# Calculated mean nearest-neighbour distance, density and effective electron mass for crystals of space group Cm

The mean nearest-neighbour distance, density and effective electron mass shown for the following 9 crystals of space group Cm were obtained by calculation, with PBE as the method and VASP as the code.

<table>
<tr><th>crystal</th><th>mean nearest-neighbour distance (Å)</th><th>density (g/cm³)</th><th>electron mass (mₑ)</th></tr>
<tr><td>Y2HfGeO7</td><td>1.923</td><td>5.3</td><td>0.492</td></tr>
<tr><td>Ge2SnTe3</td><td>2.896</td><td>5.9</td><td>0.379</td></tr>
<tr><td>HgPb3Se2S2</td><td>2.765</td><td>6.4</td><td>0.336</td></tr>
<tr><td>AlGaO3</td><td>1.843</td><td>4.7</td><td>0.307</td></tr>
<tr><td>AlGa3O6</td><td>1.878</td><td>5.2</td><td>0.263</td></tr>
<tr><td>MgZn2O3</td><td>1.994</td><td>4.6</td><td>0.219</td></tr>
<tr><td>Al3GaB2As6</td><td>2.253</td><td>4.3</td><td>0.215</td></tr>
<tr><td>Na2Bi2TeS3</td><td>2.871</td><td>5.3</td><td>0.214</td></tr>
<tr><td>K2Na5AgSe4</td><td>2.917</td><td>3.1</td><td>0.194</td></tr>
</table>

Crystals with a larger effective electron mass tend to have a higher density as well. One exception is AlGaO3. Its effective electron mass of 0.307 mₑ is larger than the 0.214 mₑ of Na2Bi2TeS3, but its density, 4.7 g/cm³, is lower than that of Na2Bi2TeS3, 5.3 g/cm³.

PBE usually gives volumes slightly larger than measured, and so densities slightly too low.